The table lists the minimum direct gaps of 10 crystals that contain titanium, which we calculate with TPSS in Quantum ESPRESSO 7.5. Before these calculations, we relax the crystal structures with PBE. The mean atomic mass does not come from the calculations. It follows from the formula.

| crystal | minimum direct gap (eV) | mean atomic mass (u) |
|---|---|---|
| MgTiO3 (C2/m) | 4.077 | 24.03 |
| HfTi2O6 (C222) | 4.067 | 41.14 |
| BaTiO3 (R3m) | 3.242 | 46.64 |
| BaTiO3 (Amm2) | 3.103 | 46.64 |
| ZrTi3O8 (C222) | 2.484 | 30.23 |
| TiO2 (P4_2/mnm) | 2.071 | 26.62 |
| BaSrTi2O6 (P4/mmm) | 2.047 | 41.67 |
| TiSiO4 (Cmmm) | 1.292 | 23.32 |
| Ti2Si3C5 (P3m1) | 1.167 | 24.00 |
| ZrHf2TiS8 (C222) | 0.258 | 62.71 |

In this table the mean atomic mass and the minimum direct gap show no clear relation. MgTiO3 gives the largest minimum direct gap, 4.077 eV. At the other end, ZrHf2TiS8 gives 0.258 eV.